Computed maximum shift of a host atom and outward shift of the neighbours of point defects in crystals that contain titanium

Listed are 8 point defects in crystals that contain titanium with their maximum shift of a host atom and outward shift of the neighbours, all calculated with PBE as implemented in GPAW.

| crystal | crystal structure | defect | max. shift of a host atom (Å) | mean outward shift of neighbours (Å) |
|---|---|---|---|---|
| TiBe12 | I4/mmm | Be vacancy (12-fold site), cell of 25 atoms | 0.124 | 0.01 |
| TiTa3C4 | Pmmm | Ti-on-Ta antisite (site 1 of 2), cell of 32 atoms | 0.015 | −0.01 |
| Ti4H5 | P-42m | Ti vacancy, cell of 35 atoms | 0.236 | −0.13 |
| Ba2TiSnO6 | Fm-3m | Ba vacancy, cell of 29 atoms | 0.121 | 0.04 |
| Hf2TiC3 | P-3m1 | Ti-on-Hf antisite, cell of 24 atoms | 0.048 | −0.04 |
| TiNbC2 | R-3m | Ti-on-Nb antisite, cell of 28 atoms | 0.021 | −0.02 |
| ZrHfTi2O8 | I-4m2 | O vacancy (site 2 of 2), cell of 35 atoms | 0.208 | −0.03 |
| Ti6Al16Ir7 | Fm-3m | Ti-on-Ir antisite (site 2 of 2), cell of 29 atoms | 0.278 | 0.06 |

Sorting by maximum shift of a host atom does not bring the outward shifts of the neighbours into any clear order. Averaged over the 3 crystals that contain carbon, the maximum shift of a host atom is 0.028 Å, compared with 0.193 Å for the rest. The maximum shift of a host atom of the Ti-on-Ir antisite in Ti6Al16Ir7, 0.278 Å, is the largest maximum shift of a host atom listed, while that of the Ti-on-Ta antisite in TiTa3C4, 0.015 Å, is the smallest maximum shift of a host atom.